# Mean nearest-neighbour distance, density, elastic constant C13 and bulk modulus for a set of crystals that contain aluminium

The following 7 crystals that contain aluminium are listed with their mean nearest-neighbour distance, density, elastic constant C13 and bulk modulus, as calculated with PET-MAD-S 1.6+D3(BJ) in the program UPET 0.3.1.

| crystal | mean nearest-neighbour distance (Å) | density (g/cm³) | C13 (GPa) | bulk modulus (GPa) |
|---|---|---|---|---|
| GaAlN2 (P3m1) | 1.90 | 4.795 | 99 | 198.06 |
| AlTlAsP (P3m1) | 2.49 | 5.641 | 35 | 65.05 |
| AlGa2As3 (P3m1) | 2.44 | 4.814 | 32 | 67.95 |
| AlInAsP (P3m1) | 2.47 | 4.296 | 35 | 68.36 |
| AlGa2P3 (P3m1) | 2.35 | 3.575 | 39 | 82.06 |
| Al2AsPSe4S4 (P-4) | 2.20 | 3.179 | 11 | 18.48 |
| AlGa2Sb3 (P3m1) | 2.65 | 5.140 | 27 | 51.95 |

Of the crystals in the table, GaAlN2 has the highest elastic constant C13 at 99 GPa, and Al2AsPSe4S4 has the lowest, at 11 GPa. On the whole, the bulk modulus and the elastic constant C13 rise together: where the bulk modulus is higher, the elastic constant C13 is mostly higher too.

AlGa2As3 and AlTlAsP go against this tendency. The bulk modulus of AlGa2As3 is higher (67.95 GPa against 65.05 GPa), while its elastic constant C13 is lower: 32 GPa against 35 GPa. The 4 crystals that contain arsenic have a mean elastic constant C13 of 28 GPa, compared with 55 GPa for the others. The series AlGa2P3 39 GPa, AlGa2As3 32 GPa, AlGa2Sb3 27 GPa differs only in one element, taken from successive rows of the same group. The elastic constant C13 falls with each step.